The volume per atom, minimum direct gap and effective hole mass of 11 crystals of space group P3m1 are given in the table below. None of these values is measured: each was calculated with PBEsol in GPAW.

| crystal | volume per atom (Å³) | minimum direct gap (eV) | hole mass (mₑ) |
|---|---|---|---|
| CdPbTeS | 32.736 | 1.0 | 0.391 |
| CdSnTeS | 32.189 | 0.8 | 0.356 |
| BaInAs | 31.763 | 0.8 | 0.245 |
| ZnPbSe2 | 28.950 | 1.3 | 0.432 |
| BeCd2TeSe2 | 25.951 | 0.9 | 0.226 |
| MgZn8CdSe10 | 23.259 | 1.0 | 0.416 |
| Zn2Be2Te2SeS | 21.585 | 1.0 | 0.295 |
| NaAgCl2 | 21.063 | 1.8 | 1.325 |
| ZnS | 19.199 | 2.1 | 0.377 |
| Zn2BeS3 | 17.557 | 2.7 | 0.428 |
| AlBAsN | 12.382 | 0.4 | 0.315 |

Broadly speaking, the effective hole mass and the minimum direct gap rise together, though there are some exceptions. AlBAsN goes against this. Its effective hole mass is larger than that of BeCd2TeSe2 (0.315 mₑ against 0.226 mₑ), yet its minimum direct gap is smaller (0.4 eV against 0.9 eV). A further exception is found with CdSnTeS and Zn2Be2Te2SeS. Here CdSnTeS has the larger effective hole mass (0.356 mₑ against 0.295 mₑ), yet its minimum direct gap is smaller than that of Zn2Be2Te2SeS (0.8 eV against 1.0 eV).